Computed values of band gap, density and volume per atom in crystals that contain yttrium

Below are band gap, density and volume per atom for 13 crystals that contain yttrium. Every value is a calculated result. The calculations used PBE and were run in VASP.

| crystal | band gap (eV) | density (g/cm³) | volume per atom (Å³) |
|---|---|---|---|
| YCoO3 (P4mm) | 0.0 | 5.879 | 11.06 |
| Y2Zr3Al3 (Amm2) | 0.0 | 4.902 | 22.54 |
| YFe3 (R-3m) | 0.0 | 7.043 | 15.12 |
| Y2GaSn2As (Amm2) | 0.0 | 6.402 | 24.20 |
| Y3SbC (Pm-3m) | 0.0 | 5.744 | 23.16 |
| Y6SnPb (P4/mmm) | 0.0 | 6.226 | 28.65 |
| Y2Sc2Al3N7 (R-3m) | 0.4 | 4.767 | 11.12 |
| Y2AlN3 (P-3m1) | 0.5 | 5.405 | 12.64 |
| YAlN2 (P-4m2) | 0.8 | 4.205 | 14.21 |
| CaY4CdSe8 (F-43m) | 1.3 | 4.477 | 30.20 |
| YMg2VO6 (Cc) | 2.2 | 3.715 | 12.71 |
| LuYV2O8 (I-4) | 2.6 | 5.803 | 11.77 |
| YAl3O6 (Pm) | 3.5 | 3.930 | 11.23 |

The band gap and the density mostly move in opposite directions. Where the band gap is larger, the density is usually lower. Compare LuYV2O8 with Y2Sc2Al3N7. The band gap is 2.6 eV for LuYV2O8 and 0.4 eV for Y2Sc2Al3N7, so it is larger for LuYV2O8. The density is 5.803 g/cm³ for LuYV2O8 and 4.767 g/cm³ for Y2Sc2Al3N7, which is higher for LuYV2O8.

For YFe3, the density is 7.043 g/cm³. No other crystal in the table reaches this value. At the other end, YMg2VO6 has the lowest density, 3.715 g/cm³. Of the crystals in the table, 5 contain aluminium. Their mean density is 4.642 g/cm³. For the rest the mean is 5.661 g/cm³.